**Fermi velocity, mean nearest-neighbour distance and density for a set of elemental crystals**

The table below lists the Fermi velocity, mean nearest-neighbour distance and density of 14 elemental crystals, all calculated with LDA in Quantum ESPRESSO 7.5. Measured volumes are usually slightly larger than those from LDA, so its densities tend to be slightly too high.

```json
[
  {"crystal": "Ge (I4_1/amd)", "mean Fermi velocity (×10⁵ m/s)": 13.660, "mean nearest-neighbour distance (Å)": 2.6323, "density (g/cm³)": 6.7},
  {"crystal": "Mo (fcc)", "mean Fermi velocity (×10⁵ m/s)": 5.837, "mean nearest-neighbour distance (Å)": 2.7822, "density (g/cm³)": 10.5},
  {"crystal": "Li (bcc)", "mean Fermi velocity (×10⁵ m/s)": 8.136, "mean nearest-neighbour distance (Å)": 2.9116, "density (g/cm³)": 0.6},
  {"crystal": "Rh (R-3m)", "mean Fermi velocity (×10⁵ m/s)": 4.200, "mean nearest-neighbour distance (Å)": 2.6513, "density (g/cm³)": 12.8},
  {"crystal": "Ta (bcc)", "mean Fermi velocity (×10⁵ m/s)": 6.367, "mean nearest-neighbour distance (Å)": 2.8159, "density (g/cm³)": 17.5},
  {"crystal": "Sb (Pm-3m)", "mean Fermi velocity (×10⁵ m/s)": 16.279, "mean nearest-neighbour distance (Å)": 3.0399, "density (g/cm³)": 7.2},
  {"crystal": "Co (bcc)", "mean Fermi velocity (×10⁵ m/s)": 3.080, "mean nearest-neighbour distance (Å)": 2.3653, "density (g/cm³)": 9.6},
  {"crystal": "Sb (fcc)", "mean Fermi velocity (×10⁵ m/s)": 13.992, "mean nearest-neighbour distance (Å)": 3.3143, "density (g/cm³)": 7.9},
  {"crystal": "La (fcc)", "mean Fermi velocity (×10⁵ m/s)": 4.944, "mean nearest-neighbour distance (Å)": 3.5786, "density (g/cm³)": 7.1},
  {"crystal": "Ni (I4/mmm)", "mean Fermi velocity (×10⁵ m/s)": 3.199, "mean nearest-neighbour distance (Å)": 2.3724, "density (g/cm³)": 9.6},
  {"crystal": "Re (fcc)", "mean Fermi velocity (×10⁵ m/s)": 7.565, "mean nearest-neighbour distance (Å)": 2.7306, "density (g/cm³)": 21.5},
  {"crystal": "Ti (bcc)", "mean Fermi velocity (×10⁵ m/s)": 3.295, "mean nearest-neighbour distance (Å)": 2.7420, "density (g/cm³)": 5.0},
  {"crystal": "Ta (fcc)", "mean Fermi velocity (×10⁵ m/s)": 5.895, "mean nearest-neighbour distance (Å)": 2.9274, "density (g/cm³)": 16.9},
  {"crystal": "Se (C2/m)", "mean Fermi velocity (×10⁵ m/s)": 6.350, "mean nearest-neighbour distance (Å)": 2.6562, "density (g/cm³)": 6.1}
]
```

Sorting the table by density does not put the Fermi velocity into any recognisable order.